Computed mean nearest-neighbour distance and density of states near the Fermi level in a set of films with (10-10) faces

Listed here are 7 films with (10-10) faces together with their mean nearest-neighbour distance and density of states near the Fermi level. The values were computed with PBE in VASP 6.6.1.

```
crystal        crystal structure    film  mean nearest-neighbour distance (Å)  DOS within 0.2 eV of the Fermi level (states/eV per atom)
AuSn(10-10)            NiAs type  11.5 Å                               2.8400                                                      0.525
HfSi(10-10)            NiAs type   6.5 Å                               2.6635                                                      0.324
FeTe(10-10)            NiAs type   7.1 Å                               2.5430                                                      1.295
Pt2B(10-10)             P6_3/mmc   5.1 Å                               2.0694                                                      0.468
TaNbC2(10-10)               R-3m   5.5 Å                               2.0514                                                      0.385
TiO(10-10)                 P-62m  16.0 Å                               2.0232                                                      0.460
V3CN2(10-10)               P-3m1   7.6 Å                               1.9132                                                      0.666
```

The density of states near the Fermi level does not follow the mean nearest-neighbour distance in any evident way here. Of all entries, FeTe(10-10) has the highest density of states near the Fermi level (1.295 states/eV per atom) and HfSi(10-10) the lowest (0.324 states/eV per atom).